For 9 crystals of space group Cm that contain sulfur, the mean nearest-neighbour distance and formation energy were calculated with PET-MAD-S 1.6 in UPET, and the results are collected in the table. Whether every one of these crystals can actually be made is not something these calculations reveal. Some are known only on paper.

```
crystal         mean nearest-neighbour distance (Å)  formation energy (eV/atom)
TiCu4GeSe3S3                                  2.292                      −0.589
Ag10P2S8ICl3                                  2.362                      −0.392
Ag10P2S8I3Cl                                  2.396                      −0.337
Mg3Zn6Cd3Se4S8                                2.404                      −1.061
Mg5Cd5Se8S2                                   2.563                      −1.139
Cd2HgSeS2                                     2.567                      −0.610
Ge3Sb2Te3SeS2                                 2.596                      −0.090
Tl3AsSeS2                                     2.607                      −0.414
Cd3TeSeS                                      2.618                      −0.707
```

The formation energy does not follow the mean nearest-neighbour distance in any clear way for these crystals.